For 13 crystals that contain sulfur, the band gap and maximum atomic spin moment were calculated with r2SCAN in GPAW 26.7.0 and collected in the table below.

```
crystal    structure  band gap (eV)  max. spin moment of an atom (μB)
BaFe2S4         I4/m           1.25                             3.201
MgCr2S4       spinel           1.66                             2.843
MnCu2GeS4     Pmn2_1           0.76                             4.223
MnZnS2          P3m1           1.29                             4.315
CrCu2SnS4      I-42m           0.00                             3.405
CrGe2Se2S       Immm           0.00                             3.512
MnCu2SiS4     Pmn2_1           1.24                             4.239
ScCr2CuS4     P4/mmm           0.00                             1.606
CoSO4           Cmcm           1.56                             2.658
TiCrCuS4        Imma           0.00                             2.754
Sc3MnS4        Pm-3m           0.00                             4.129
CoS2            Pa-3           0.00                             1.051
ScMn3S4        Pm-3m           0.00                             4.290
```

The maximum atomic spin moment was largest for MnZnS2 and smallest for CoS2, with values of 4.315 μB and 1.051 μB. The table showed no evident trend linking the maximum atomic spin moment to the band gap. The 5 crystals that contain manganese averaged 4.239 μB in maximum atomic spin moment, while all other crystals averaged 2.629 μB.